**Computed effective hole mass and minimum direct gap of selected crystals of four elements**

Using VASP at the r2SCAN level, we calculated the effective hole mass and minimum direct gap of 14 crystals of four elements. The values are listed below. No calculation was needed for the mean atomic mass, which is obtained from the formula.

```
crystal	structure	mean atomic mass (u)	hole mass (mₑ)	minimum direct gap (eV)
Ga4InSb4P	I-4	91.2	0.079	0.523
AlInSbP	P-4m2	73.6	0.169	0.534
Cu2AgPSe4	I-42m	72.7	0.209	0.543
SnPb2Te2Se	P-3m1	144.5	0.104	0.611
Cd2HgSeS2	Imm2	94.8	0.213	0.659
Ga2InAsP2	I-4m2	65.2	0.174	1.170
AlGa3Ag4S8	C2	57.8	0.626	1.754
CaSiAsP	I2_12_12_1	43.5	0.367	1.798
YSc4BN6	P3m1	30.3	2.809	1.911
ScAl2InS6	Cm	40.6	2.124	1.929
NbCu3Se3S	R3m	69.1	0.638	2.034
Cs2AgBiBr6	Fm-3m	106.2	0.391	2.689
Y2TaNbO8	Immm	48.3	2.269	2.858
ScZn2PN4	I-4	32.8	1.393	3.562
```

The effective hole mass ranges from 0.079 mₑ for Ga4InSb4P to 2.809 mₑ for YSc4BN6. The effective hole mass and the minimum direct gap broadly move together. A crystal with a larger effective hole mass will usually have a larger minimum direct gap, though not always. YSc4BN6 and Cs2AgBiBr6 go against this tendency. The effective hole mass is larger for YSc4BN6 (2.809 mₑ) than for Cs2AgBiBr6 (0.391 mₑ), whereas the minimum direct gap of YSc4BN6, 1.911 eV, is smaller than that of Cs2AgBiBr6, 2.689 eV.